The 12 crystals of space group P1 in the table come with their band gap, effective hole mass and effective electron mass. These are r2SCAN results from GPAW. The mean atomic mass is not a calculated result. It follows from the formula.

| crystal | band gap (eV) | hole mass (mₑ) | mean atomic mass (u) | electron mass (mₑ) |
|---|---|---|---|---|
| Si5Ge7P16 | 0.5 | 0.7 | 41 | 0.375 |
| AlGa5Sb2As4 | 0.8 | 0.1 | 77 | 0.057 |
| Zr4Se3S5 | 0.9 | 0.4 | 64 | 0.765 |
| Cd12TeSeS10 | 1.2 | 0.4 | 78 | 0.142 |
| Mg2Cd2HgTe2Se3 | 1.4 | 0.3 | 97 | 0.140 |
| MgZnCdO3 | 1.5 | 0.9 | 42 | 0.243 |
| Zn4SiGeSn2N8 | 1.7 | 0.5 | 44 | 0.180 |
| Mg3Zn2Cd5Se4S6 | 1.8 | 0.7 | 64 | 0.184 |
| Ge2SnS4O2 | 1.9 | 0.9 | 47 | 0.409 |
| Ge2SnS2O4 | 2.2 | 2.5 | 44 | 0.364 |
| HfTi7O16 | 2.8 | 1.6 | 32 | 1.550 |
| Hf3Si6Ge3N16 | 3.5 | 2.2 | 41 | 0.498 |

Of all entries, HfTi7O16 has the largest effective electron mass, 1.550 mₑ. AlGa5Sb2As4 has the smallest one, 0.057 mₑ. Where the effective electron mass is larger, the mean atomic mass is usually lower. Zr4Se3S5 and MgZnCdO3 go against this tendency. Zr4Se3S5 has the larger effective electron mass (0.765 mₑ against 0.243 mₑ), but its mean atomic mass is higher (64 u against 42 u).